This table collects calculated lattice parameter c, volume per atom and density for 13 crystals of the WC type that contain platinum, obtained with PET-OMat-S as implemented in UPET. No calculation is needed for the mean atomic mass, which is determined by the formula.

\begin{tabular}{lrrrr}
\hline
crystal & c (Å) & volume per atom (Å³) & density (g/cm³) & mean atomic mass (u) \\
\hline
PtIr & 4.5647 & 15.12 & 21.271 & 194 \\
NiPt & 4.2564 & 13.53 & 15.574 & 127 \\
LiPt & 4.2014 & 13.89 & 12.079 & 101 \\
AuPt & 4.7852 & 16.72 & 19.472 & 196 \\
PtRu & 4.4483 & 14.70 & 16.729 & 148 \\
PtMo & 4.4986 & 15.48 & 15.607 & 146 \\
PtTe & 3.3490 & 22.74 & 11.780 & 161 \\
CoPt & 4.2571 & 13.57 & 15.541 & 127 \\
CuPt & 4.3339 & 13.95 & 15.390 & 129 \\
AgPt & 4.7914 & 16.43 & 15.306 & 151 \\
ZnPt & 4.1929 & 14.98 & 14.433 & 130 \\
FePt & 4.3533 & 14.03 & 14.854 & 125 \\
AlPt & 3.9459 & 15.24 & 12.097 & 111 \\
\hline
\end{tabular}

In general, a larger lattice parameter c goes with a higher density in this table, though not in every case. For AgPt and PtRu, the tendency is reversed. Although AgPt has the larger lattice parameter c (4.7914 Å against 4.4483 Å), its density of 15.306 g/cm³ is lower than that of PtRu, 16.729 g/cm³. AuPt and AgPt have nearly the same lattice parameter c (4.7852 Å and 4.7914 Å) but clearly different values of density (19.472 g/cm³ and 15.306 g/cm³). The density shows no steady trend along CuPt 15.390 g/cm³, AgPt 15.306 g/cm³, AuPt 19.472 g/cm³, where a single element is replaced by the next one down its group.